### Density and Fermi velocity for a set of elemental crystals

For 13 elemental crystals I computed the density and Fermi velocity with vdW-DF-C09 in SIESTA 5.4.2, and the results are collected in the table below.

| crystal | structure | density (g/cm³) | mean Fermi velocity (×10⁵ m/s) |
|---|---|---|---|
| Pd | fcc | 12.17 | 2.90 |
| Ru | bcc | 12.07 | 3.69 |
| Tl | hcp | 11.56 | 11.45 |
| Ag | fcc | 10.66 | 14.54 |
| Cu | fcc | 9.34 | 11.37 |
| Cd | hcp | 9.31 | 12.23 |
| Sb | fcc | 7.45 | 13.61 |
| In | I4/mmm | 7.22 | 15.76 |
| V | bcc | 6.46 | 4.09 |
| Y | hcp | 4.76 | 2.58 |
| Ti | hcp | 4.74 | 2.81 |
| S | Pm-3m | 3.16 | 14.82 |
| Al | fcc | 2.70 | 15.04 |

In this table the density and the Fermi velocity show no clear relation to each other. The Fermi velocity spans from 2.58 ×10⁵ m/s for Y up to 15.76 ×10⁵ m/s for In.